Bulk modulus, shear modulus and elastic constant C13: results for crystals that contain indium

Here are the calculated bulk modulus, shear modulus and elastic constant C13 of 13 crystals that contain indium. Method: PET-OMat-S, run in UPET.

| crystal | structure | bulk modulus (GPa) | shear modulus (GPa) | C13 (GPa) |
|---|---|---|---|---|
| GaInSbAs | R3m | 45.9 | 26.2 | 21.33 |
| La2GaIn | P4/mmm | 48.5 | 19.6 | 43.16 |
| GaIn5As3P3 | P3m1 | 53.3 | 29.1 | 25.73 |
| Ga3In2As4P | I-4m2 | 55.9 | 32.3 | 41.10 |
| In2Ni | P4/mmm | 73.9 | 30.4 | 53.05 |
| AlIn4P2N3 | R3m | 87.6 | 31.9 | 58.60 |
| ZrInAuPd | P4mm | 88.7 | 21.2 | 59.48 |
| Ba2InPO6 | P4/mmm | 106.4 | 67.8 | 60.49 |
| In5BN6 | P31m | 138.3 | 62.9 | 84.61 |
| GdInN2 | R-3m | 138.8 | 63.7 | 74.51 |
| Y3Sc3InN7 | R3m | 166.7 | 110.1 | 80.34 |
| GaInN2 | P4/mmm | 172.1 | 106.6 | 125.81 |
| TiInN2 | P4/mmm | 190.7 | 91.0 | 131.60 |

The elastic constant C13 is highest for TiInN2, with 131.60 GPa, and lowest for GaInSbAs, with 21.33 GPa. Crystals with a higher elastic constant C13 mostly have a higher bulk modulus as well.

La2GaIn and GaIn5As3P3 break the trend. With 43.16 GPa, the elastic constant C13 of La2GaIn is higher than the 25.73 GPa of GaIn5As3P3. The bulk modulus of La2GaIn is lower, though: 48.5 GPa against 53.3 GPa. The 6 crystals that contain nitrogen have a mean elastic constant C13 of 92.58 GPa. For the others, the mean is 43.48 GPa.

Not all of these crystals may be possible to make. Some are known only from calculations.